Table of Poisson's ratio and bulk modulus for crystals of four elements

For 15 crystals of four elements, I calculated the Poisson's ratio and bulk modulus with SevenNet-0 as implemented in SevenNet 0.13.0. The results are collected in the following table.

```
crystal	Poisson's ratio	bulk modulus (GPa)
Cs2AgAuO2 (C2/m)	0.36	16
Ga4Ge2SeS (I-4)	0.38	41
CaZn6CdS8 (P-42m)	0.35	63
SiGe3N4O2 (P1)	0.21	84
BaLaAlO4 (I4mm)	0.29	121
In2SiGeO7 (Cm)	0.34	134
YTi2AgO6 (Pmn2_1)	0.34	140
TaNb2Al7Cu2 (Cm)	0.38	145
CaTa2SnO7 (Imma)	0.27	146
AlGa2In3N6 (Cm)	0.31	150
Zn2Al3InO8 (Cm)	0.33	168
TaNbAsP (Imm2)	0.34	171
Sc3GaInN5 (R3m)	0.34	188
AlMo4P2C (P-3m1)	0.39	203
ZrTaCN (R-3m)	0.34	273
```

In this table I see no clear relation between the bulk modulus and the Poisson's ratio. The 7 crystals that contain oxygen have a mean Poisson's ratio of 0.31, compared with 0.35 for the others.

I should add that these results say nothing about whether each crystal can actually be made. Some have not been made and exist only on paper.